## Density of states near the Fermi level and maximum shift of a host atom for a set of point defects in crystals that contain silver

The table lists 13 point defects in crystals that contain silver with their density of states near the Fermi level and maximum shift of a host atom. All values were calculated with PBEsol in VASP.

| crystal | crystal structure | defect | DOS within 0.4 eV of the Fermi level (states/eV per atom) | max. shift of a host atom (Å) |
|---|---|---|---|---|
| Sc2TiAgN4 | P-6m2 | Ti-on-Ag antisite, cell of 32 atoms | 0.17 | 0.230 |
| Ag3Au5 | I4/mmm | Ag vacancy (next to 4 Ag and 8 Au), cell of 31 atoms | 0.27 | 0.078 |
| Ba2Ag2CS | P-6m2 | S interstitial, cell of 25 atoms | 0.29 | 0.279 |
| AlCu6Ag7 | Pm | Ag vacancy (next to 8 Ag, 2 Al and 2 Cu), cell of 27 atoms | 0.30 | 0.200 |
| Cu3Ag | Cu3Au type | Ag vacancy, cell of 31 atoms | 0.31 | 0.072 |
| AlAg | Pm | Al-on-Ag antisite (site 3 of 4), cell of 32 atoms | 0.32 | 0.092 |
| LiYAgP2 | Pmmm | N interstitial, cell of 31 atoms | 0.33 | 0.521 |
| Li3Mg3Ag2 | Amm2 | Mg vacancy (site 2 of 2), cell of 31 atoms | 0.34 | 0.507 |
| AgSbTe2 | R-3m | Te-on-Ag antisite, cell of 28 atoms | 0.36 | 0.193 |
| Li3Ag | Fm-3m | Ag vacancy, cell of 31 atoms | 0.37 | 0.189 |
| Al6Ag | C2/m | Ag vacancy, cell of 27 atoms | 0.42 | 0.080 |
| Hf4Al6AgAu | C2/m | Au-on-Hf antisite (next to 2 Ag, 9 Al, 1 Au and 4 Hf), cell of 36 atoms | 0.56 | 0.150 |
| AgSe | zinc blende | Ag vacancy, cell of 31 atoms | 0.82 | 0.607 |

Knowing the density of states near the Fermi level of a crystal here does not tell us much about its maximum shift of a host atom. Of the crystals here, 3 contain lithium. For them the mean maximum shift of a host atom is 0.406 Å, against 0.198 Å for the others.